# The maximum shift of a host atom, gap between filled and empty levels and defect formation energy of oxygen interstitials in crystals that contain silicon

Below are calculated maximum shift of a host atom, gap between filled and empty levels and defect formation energy for 14 oxygen interstitials in crystals that contain silicon. The calculations used PBEsol and ran in VASP.

| crystal | crystal structure | defect | max. shift of a host atom (Å) | gap between filled and empty levels (eV) | defect formation energy (eV) |
|---|---|---|---|---|---|
| Ca3SiO | Imma | O interstitial, cell of 31 atoms | 0.62 | 0.2 | -4.01 |
| Mg2Si | antifluorite | O interstitial, cell of 25 atoms | 0.35 | 0.0 | -3.25 |
| Si3Sn | P-4m2 | O interstitial, cell of 33 atoms | 0.49 | 0.3 | -3.03 |
| HfSi4GeN8 | I-4 | O interstitial, cell of 29 atoms | 0.50 | 2.5 | -0.20 |
| SiC | P3m1 | O interstitial, cell of 41 atoms | 0.45 | 1.3 | 0.96 |
| SiO2 | C2 | O interstitial, cell of 25 atoms | 1.08 | 4.6 | 1.48 |
| Li2Si2O5 | Ccc2 | O interstitial, cell of 37 atoms | 0.67 | 3.7 | 1.48 |
| In2SiGeO7 | Cm | O interstitial, cell of 34 atoms | 0.64 | 2.0 | 1.58 |
| SnSiO4 | Cmmm | O interstitial, cell of 25 atoms | 0.71 | 2.2 | 1.70 |
| Zr2SiGeO8 | I-4 | O interstitial, cell of 25 atoms | 0.97 | 3.9 | 2.03 |
| LiSiBO4 | I-4 | O interstitial, cell of 36 atoms | 0.39 | 4.2 | 2.09 |
| CoSi | P2_13 | O interstitial, cell of 33 atoms | 0.19 | 0.0 | 2.32 |
| MgSiP2O8 | Amm2 | O interstitial, cell of 25 atoms | 0.22 | 1.2 | 2.67 |
| Si3GeO8 | Cmmm | O interstitial, cell of 25 atoms | 0.69 | 3.8 | 4.32 |

As a rule, the gap between filled and empty levels goes up with the maximum shift of a host atom. It is a tendency, not a law. Not every crystal fits. The O interstitial in In2SiGeO7 has a larger maximum shift of a host atom than the O interstitial in LiSiBO4, 0.64 Å against 0.39 Å. Yet its gap between filled and empty levels is smaller, 2.0 eV against 4.2 eV.

Group the crystals by whether they contain oxygen. The 9 that do have a mean maximum shift of a host atom of 0.67 Å. The others have 0.40 Å. The O interstitial in SiO2 has the largest maximum shift of a host atom in the table, at 1.08 Å. The O interstitial in CoSi has the smallest, at 0.19 Å.

These are neutral defects. The energies count atoms as coming from, or going to, the pure elements.